## Point defects in crystals that contain selenium: change in volume per atom and distance to the site's neighbours

Calculated values of the change in volume per atom and distance to the site's neighbours for 15 point defects in crystals that contain selenium are collected in the table. The calculations used PBE+D3 in CP2K 2026.2.

| crystal | crystal structure | defect | change in volume (%) | mean distance to neighbours (Å) |
|---|---|---|---|---|
| CdHgTeSe | R3m | Au-doped, cell of 28 atoms | -1.41 | 2.6788 |
| GaSbTeSe2 | R3m | Pb-doped, cell of 35 atoms | 0.33 | 3.0497 |
| Cd2HgTe2Se | P3m1 | 12.5% As | -2.36 | 2.5795 |
| In2SeS2 | Cc | 25% Br | 7.64 | 3.0326 |
| Bi2Sb2Se3S3 | Pm | 16.7% P | -0.83 | 2.6992 |
| Sn2TeSe2S | P3m1 | As-doped, −1% biaxial strain in the (0001) plane, cell of 24 atoms | -0.49 | 2.7138 |
| Al2Se2BrCl | Pmm2 | Te-doped, −1.2% biaxial strain in the (001) plane, cell of 24 atoms | 2.43 | 2.6228 |
| GaInTeSe | R3m | 25% Pb | 4.43 | 2.9030 |
| Bi4Se3 | R-3m | Sb-doped, cell of 28 atoms | -0.50 | 2.9682 |
| BiSbTe2Se | P2_1/m | 12.5% As | -3.97 | 2.8144 |
| GaInCu2Se4 | I-4 | Mg-doped, cell of 32 atoms | 2.50 | 2.5851 |
| CaSeO4 | I4_1/a | In-doped, cell of 24 atoms | -0.80 | 2.4093 |
| Cu3AsSe4 | I-42m | 16.7% Zn | 2.14 | 2.4729 |
| Sn4Se5S3 | Cm | 12.5% Bi | 0.80 | 2.8478 |
| Sn2SeS3 | R-3m | 25% Sb | 0.37 | 2.6715 |

For the distance to the site's neighbours, the extremes are Pb-doped GaSbTeSe2 at 3.0497 Å and In-doped CaSeO4 at 2.4093 Å. In this table, no clear link between the distance to the site's neighbours and the change in volume per atom can be seen.